## Calculated densities of states near the Fermi level of crystals of space group R3m

The table lists the densities of states near the Fermi level of 9 crystals of space group R3m, calculated with optB88-vdW in CP2K 2026.2. The calculations used crystal structures that had been relaxed with PBEsol. The mean atomic mass is not a calculated result but follows directly from the chemical formula.

| crystal | DOS within 0.2 eV of the Fermi level (states/eV per atom) | mean atomic mass (u) |
|---|---|---|
| VMoC | 0.8 | 53 |
| TiMoC | 0.8 | 52 |
| MoSiC2 | 0.4 | 37 |
| TiNb3CN3 | 0.4 | 48 |
| Zn2CuAuGe2 | 0.3 | 89 |
| Hg2PF | 0.2 | 113 |
| Hg2PCl | 0.2 | 117 |
| Hg2PBr | 0.1 | 128 |
| SiGe2Sn | 0.0 | 73 |

A higher density of states near the Fermi level is mostly accompanied by a lower mean atomic mass in this table. An exception is Hg2PCl: its density of states near the Fermi level is higher than that of SiGe2Sn (0.2 states/eV per atom against 0.0 states/eV per atom), yet its mean atomic mass is higher (117 u against 73 u). Averaged over the 3 crystals that contain molybdenum, the density of states near the Fermi level is 0.7 states/eV per atom, while the other crystals give a mean of 0.2 states/eV per atom.